**Calculated density and volume per atom of crystals that contain tin**

Using revPBE+D3(BJ) as implemented in VASP, the density and volume per atom were computed for 14 crystals that contain tin. The table summarizes these values. The mean atomic mass is not a result of the calculations. It follows directly from the chemical formula.

```
crystal,structure,density (g/cm³),mean atomic mass (u),volume per atom (Å³)
MgSnN2,R3m,5.1,43,13.99
MgSnO2,P2_1/m,4.7,44,15.32
Ge3Sn3N8,R3,6.2,49,13.10
Ca3SnO,Pm-3m,3.9,51,21.73
Cu2ZnSnS4,I-42m,4.7,55,19.33
SnC,Pnnm,6.6,65,16.35
MgZnAgSn,F-43m,7.0,79,18.82
Ge3Sn,P3m1,5.4,84,26.04
MgCdAgSn,F-43m,7.3,91,20.68
MgInAgSn,F-43m,6.9,91,21.88
SnSe2,CdI2 type,6.2,92,24.71
MgAgAuSn,F-43m,10.0,112,18.57
MgAgHgSn,F-43m,9.0,113,20.77
SnPbBi2,R3m,9.7,186,31.78
```

The highest density in the table belongs to MgAgAuSn (10.0 g/cm³), while Ca3SnO has the lowest (3.9 g/cm³). As a rule, though not without exceptions, the crystals whose density is higher are also those whose mean atomic mass is higher.

Not every pair follows this rule. With 7.0 g/cm³ against 6.2 g/cm³, MgZnAgSn has a higher density than SnSe2, but its mean atomic mass is lower: 79 u compared with 92 u. The atoms of SnSe2 occupy more room than those of MgZnAgSn, at 24.71 Å³ against 18.82 Å³ per atom. This is why SnSe2 is less dense even though its atoms are heavier. The 5 crystals that contain silver have a mean density of 8.0 g/cm³, compared with 5.8 g/cm³ for the others. Whether all of these crystals can be prepared is not something calculations of this kind can show. Some of them have so far been described only in theory.